## Minimum direct gap and formation energy for a set of crystals of space group F-43m

Listed are 16 crystals of space group F-43m together with their minimum direct gap and formation energy. The values were calculated in SIESTA 5.4.2 with PBE. The mean atomic mass in the table is not a result of the calculations but follows directly from the chemical formula.

```
crystal     mean atomic mass (u)  minimum direct gap (eV)  formation energy (eV/atom)
NaIn5S8                       61                     0.22                       -0.70
BaSrFeH6                      32                     1.22                       -0.58
BaCaFeH6                      27                     1.26                       -0.55
BaMgFeH6                      25                     1.43                       -0.34
SrCaZrTiO6                    36                     2.38                       -3.34
BaCaHfTiO6                    50                     2.42                       -3.27
NaSrLaWO6                     53                     2.44                       -2.61
MgZnGa4O8                     35                     2.77                       -1.97
SrZrHfPbO6                    66                     3.06                       -2.99
BaSrZrHfO6                    59                     3.33                       -3.43
SrCaZrHfO6                    49                     3.40                       -3.34
MgSc4ZnO8                     28                     3.57                       -3.18
CsRbZrCl6                     58                     3.60                       -2.23
Mg4HfSiO8                     31                     3.98                       -2.87
Mg4TiSiO8                     22                     4.49                       -2.84
TlClO4                        51                     4.50                       -0.12
```

For this set of crystals, knowing the mean atomic mass gives little indication of the formation energy. The formation energy decreases monotonically through the series BaMgFeH6 -0.34 eV/atom, BaCaFeH6 -0.55 eV/atom, BaSrFeH6 -0.58 eV/atom, in which one element descends its group.